Calculations with PBEsol in the unnamed code supplied the maximum atomic spin moment, lattice parameter a and elastic constant C13 for the 7 crystals of space group R3 that contain oxygen listed here.

```
crystal     max. spin moment of an atom (μB)  a (Å)  C13 (GPa)
TiIn3O6                                0.236  5.456        107
LaSc2RuO6                              0.592  5.444        122
ScFeBi2O6                              3.682  5.641         58
LaScFeBiO6                             3.670  5.652         71
ScCrFeCoO6                             3.634  5.030        162
Sc2FeCoO6                              3.648  5.120        143
Cu2GeSnO6                              0.653  5.113        135
```

The spread in elastic constant C13 is bounded by ScFeBi2O6, at 58 GPa, and ScCrFeCoO6, at 162 GPa. Crystals with a higher elastic constant C13 tend, on the whole, to have a smaller lattice parameter a. One departure from the rule concerns LaScFeBiO6 and ScFeBi2O6. Although LaScFeBiO6 has the higher elastic constant C13 (71 GPa, compared with 58 GPa), its lattice parameter a of 5.652 Å is larger than the 5.641 Å of ScFeBi2O6.